Computed elastic constant C11, Poisson's ratio and minimum direct gap for crystals of space group R3

Here are 10 crystals of space group R3, each with its elastic constant C11, Poisson's ratio and minimum direct gap. The numbers come from calculations with r2SCAN, run in the unnamed code.

| crystal | C11 (GPa) | Poisson's ratio | minimum direct gap (eV) |
|---|---|---|---|
| Mg6Se5S | 77.0 | 0.34 | 3.4 |
| Si13C | 217.3 | 0.21 | 1.6 |
| MgZnSn2O6 | 308.7 | 0.32 | 2.8 |
| ScGa2InO6 | 348.4 | 0.32 | 3.6 |
| Ga3InO6 | 373.8 | 0.32 | 3.1 |
| MgZnGe2O6 | 380.8 | 0.30 | 3.9 |
| MgHfAl2O6 | 392.4 | 0.26 | 5.9 |
| LuAl3O6 | 409.8 | 0.27 | 6.0 |
| AlGa3O6 | 432.2 | 0.29 | 4.4 |
| MgZnSi2O6 | 460.5 | 0.28 | 5.6 |

There is a clear tendency here. The elastic constant C11 is usually higher when the minimum direct gap is larger. The tendency does not hold for Mg6Se5S and MgZnSn2O6. Of the two, Mg6Se5S has the larger minimum direct gap, at 3.4 eV compared with 2.8 eV. But its elastic constant C11 of 77.0 GPa is lower than the 308.7 GPa of MgZnSn2O6. One more pair runs against the pattern, MgHfAl2O6 and AlGa3O6. Of the two, MgHfAl2O6 has the larger minimum direct gap, 5.9 eV against 4.4 eV. Its elastic constant C11 is still lower, at 392.4 GPa compared with 432.2 GPa for AlGa3O6.